This section reports the elastic constant C11 and density of 14 crystals of two elements. The values were computed at the EAM level using LAMMPS.

```
crystal	structure	C11 (GPa)	density (g/cm³)
CoPt	P4/mmm	346	16.37
NiPt3	Cu3Au type	333	19.27
Ag5Pt3	R-3m	277	15.04
Ni5Pd	P-6m2	267	9.41
Co5Pd	P-6m2	257	9.34
Co5Pd	P-3m1	257	9.34
CoAg	NiAs type	227	9.69
Fe9Ni	P-6m2	156	7.91
Cu5Ag	P4/mmm	140	9.04
CoCu3	Fm-3m	121	8.49
TiAl5	P-3m1	119	2.94
CoCu2	fluorite	110	7.25
CuAg	CsCl type	106	9.62
Ti2Al3	R-3m	106	3.39
```

The density ranges from 2.94 g/cm³ for TiAl5 to 19.27 g/cm³ for NiPt3. In general, the elastic constant C11 rises with the density, though not in every case. The tendency does not hold for CuAg and Fe9Ni. Of the two, CuAg has the higher density, at 9.62 g/cm³ compared with 7.91 g/cm³. Its elastic constant C11, however, is lower: 106 GPa compared with 156 GPa. CoAg and CuAg have nearly the same density, at 9.69 g/cm³ and 9.62 g/cm³. Their elastic constants C11, however, differ clearly: 227 GPa and 106 GPa.